# Crystals of space group R32 that contain oxygen: formation energy and band gap

Listed here are 15 crystals of space group R32 that contain oxygen with their formation energy and band gap, calculated at the PBE level using Quantum ESPRESSO. I obtained the mean atomic mass from the formula, not from the calculations. Not all of these crystals are necessarily possible to make, and calculations of this kind do not settle the question. Some exist only on paper.

| crystal | mean atomic mass (u) | formation energy (eV/atom) | band gap (eV) |
|---|---|---|---|
| LiCuBi2O6 | 58.4 | -0.9433 | 0.0 |
| SrAl2PbO6 | 44.5 | -2.2510 | 0.0 |
| CrCoO3 | 31.8 | -1.4891 | 0.8 |
| LaGa2BO6 | 38.5 | -1.9912 | 1.2 |
| LiCrC2O6 | 17.9 | -1.6069 | 1.8 |
| LiTa2AgO6 | 57.3 | -2.3115 | 2.1 |
| ZrAl2PbO6 | 44.8 | -2.5102 | 2.2 |
| SrSc2TiO6 | 32.1 | -3.0900 | 2.3 |
| AlGa3O6 | 33.2 | -2.0733 | 3.0 |
| Al3InO6 | 29.2 | -2.5623 | 3.5 |
| MgZrAl2O6 | 26.5 | -2.9316 | 3.8 |
| Ca2SiCO6 | 21.6 | -2.4744 | 3.8 |
| Mg2SiCO6 | 18.5 | -2.2255 | 4.2 |
| ScAlO3 | 24.0 | -3.1754 | 4.4 |
| SrSc2B2O7 | 25.9 | -2.9710 | 4.5 |

- Where one crystal has a larger band gap than another, its formation energy is in most cases lower.
- Mg2SiCO6 does not fit this tendency: its band gap is larger than that of SrSc2TiO6 (4.2 eV against 2.3 eV), yet its formation energy is higher (-2.2255 eV/atom against -3.0900 eV/atom).
- Of the crystals in the table, 3 contain scandium. Their mean formation energy is -3.0788 eV/atom, compared with -2.1142 eV/atom for the remaining ones.
- The formation energy ranges from -3.1754 eV/atom for ScAlO3 to -0.9433 eV/atom for LiCuBi2O6.